Here we look at 10 crystals that contain bromine. Their mean nearest-neighbour distance and density were calculated with PBE+D3, using CP2K, and are given in the table. We did not need any calculation for the mean atomic mass, because it comes straight from the formula.

| crystal | mean nearest-neighbour distance (Å) | mean atomic mass (u) | density (g/cm³) |
|---|---|---|---|
| Li2H4BrClO2 (P2_1/m) | 1.4506 | 17 | 2.350 |
| LiH2BrO (Cmcm) | 1.4681 | 21 | 2.803 |
| Cu2BrN (C2) | 1.9983 | 55 | 5.213 |
| Cs2GeSnBrCl5 (Pmmm) | 2.9398 | 71 | 3.556 |
| CsRb3Br2Cl2 (I4/mmm) | 3.4681 | 78 | 2.982 |
| Cs2GeSnBr3Cl3 (Pmmm) | 2.9758 | 80 | 3.825 |
| CsRbBr2 (R-3m) | 3.6033 | 95 | 3.263 |
| Ag2IBr (P4/nmm) | 2.8595 | 106 | 6.626 |
| Cs2IBr (P4/mmm) | 3.9136 | 118 | 4.146 |
| AuBr (zinc blende) | 2.6589 | 138 | 7.943 |

Most of the time, the crystals whose mean atomic mass is higher are also the ones whose density is higher. One case that goes against this is CsRbBr2 compared with Cu2BrN. With a mean atomic mass of 95 u against 55 u, CsRbBr2 has the higher mean atomic mass, but its density of 3.263 g/cm³ is lower than the 5.213 g/cm³ of Cu2BrN. CsRbBr2 is less dense than Cu2BrN because its volume per atom of 48.11 Å³ is larger than the 17.60 Å³ of Cu2BrN. The bigger volume more than cancels out the heavier atoms. For the 4 crystals in the table that contain chlorine, the mean density comes to 3.178 g/cm³. For all the others it is 4.999 g/cm³. Looking at the density, the two ends are AuBr (7.943 g/cm³) and Li2H4BrClO2 (2.350 g/cm³).